The table lists the electron affinity, minimum direct gap and ionisation energy of 13 films with (11-20) faces. All values were calculated with LDA in VASP. The structures come from an earlier relaxation with PBE.

```json
[
  {"crystal": "BeSe(11-20)", "crystal structure": "wurtzite", "film": "14.6 Å", "electron affinity (eV)": 3.175, "minimum direct gap (eV)": 2.967, "ionisation energy (eV)": 6.14},
  {"crystal": "Si2GeSn(11-20)", "crystal structure": "P3m1", "film": "4.1 Å, H-capped", "electron affinity (eV)": 2.979, "minimum direct gap (eV)": 2.911, "ionisation energy (eV)": 5.60},
  {"crystal": "AlN(11-20)", "crystal structure": "wurtzite", "film": "7.8 Å", "electron affinity (eV)": 3.274, "minimum direct gap (eV)": 2.679, "ionisation energy (eV)": 5.95},
  {"crystal": "NaYO2(11-20)", "crystal structure": "R-3m", "film": "5.1 Å", "electron affinity (eV)": 2.303, "minimum direct gap (eV)": 1.881, "ionisation energy (eV)": 4.18},
  {"crystal": "Si(11-20)", "crystal structure": "R-3", "film": "7.1 Å, H-capped", "electron affinity (eV)": 3.651, "minimum direct gap (eV)": 1.568, "ionisation energy (eV)": 4.99},
  {"crystal": "ScTlS2(11-20)", "crystal structure": "P6_3/mmc", "film": "9.5 Å", "electron affinity (eV)": 3.182, "minimum direct gap (eV)": 1.346, "ionisation energy (eV)": 4.53},
  {"crystal": "Si2Ge(11-20)", "crystal structure": "P3m1", "film": "7.9 Å, H-capped", "electron affinity (eV)": 3.635, "minimum direct gap (eV)": 1.153, "ionisation energy (eV)": 4.79},
  {"crystal": "ZnSiN2(11-20)", "crystal structure": "P3m1", "film": "4.6 Å", "electron affinity (eV)": 4.818, "minimum direct gap (eV)": 1.112, "ionisation energy (eV)": 5.93},
  {"crystal": "ZnHgSe2(11-20)", "crystal structure": "P3m1", "film": "8.5 Å", "electron affinity (eV)": 4.808, "minimum direct gap (eV)": 1.084, "ionisation energy (eV)": 5.89},
  {"crystal": "InAs(11-20)", "crystal structure": "wurtzite", "film": "8.7 Å", "electron affinity (eV)": 4.399, "minimum direct gap (eV)": 0.919, "ionisation energy (eV)": 5.31},
  {"crystal": "B2PN(11-20)", "crystal structure": "R3m", "film": "8.7 Å", "electron affinity (eV)": 4.890, "minimum direct gap (eV)": 0.915, "ionisation energy (eV)": 5.06},
  {"crystal": "HgCdTe2(11-20)", "crystal structure": "R3m", "film": "9.4 Å", "electron affinity (eV)": 4.533, "minimum direct gap (eV)": 0.812, "ionisation energy (eV)": 5.34},
  {"crystal": "In2CS(11-20)", "crystal structure": "R3m", "film": "11.5 Å", "electron affinity (eV)": 4.786, "minimum direct gap (eV)": 0.307, "ionisation energy (eV)": 5.05}
]
```

The minimum direct gap ranges from 0.307 eV for In2CS(11-20) to 2.967 eV for BeSe(11-20). A trend links the two properties. When the electron affinity is larger, the minimum direct gap is usually smaller. Compare ZnSiN2(11-20) with HgCdTe2(11-20). The electron affinity of ZnSiN2(11-20) is larger, at 4.818 eV against 4.533 eV. But its minimum direct gap is larger, at 1.112 eV against 0.812 eV. The electron affinity of BeSe(11-20) (3.175 eV) is close to that of ScTlS2(11-20) (3.182 eV). The minimum direct gap, however, is 2.967 eV for BeSe(11-20) and 1.346 eV for ScTlS2(11-20).